**Cohesive energy and bulk modulus for a set of crystals of two elements**

This table gives calculated values of cohesive energy and bulk modulus for 7 crystals of two elements. The calculations were done with PBE0 in the unnamed code. Only the mean atomic mass column was not calculated in this way: it is taken from the formula.

```
crystal               mean atomic mass (u)  cohesive energy (eV/atom)  bulk modulus (GPa)
SrF2 (fluorite)                       41.9                        5.1                  70
Li2O (antifluorite)                   10.0                        3.8                  88
Li2S (antifluorite)                   15.3                        3.5                  43
Li2Te (antifluorite)                  47.2                        2.9                  28
Rb2S (antifluorite)                   67.7                        2.5                  17
Na2Te (antifluorite)                  57.9                        2.5                  20
HgF2 (fluorite)                       79.5                        2.1                 101
```

The highest bulk modulus in this table is that of HgF2, 101 GPa, while the lowest is that of Rb2S, 17 GPa. Knowing the bulk modulus of a crystal in this table tells us little about its mean atomic mass.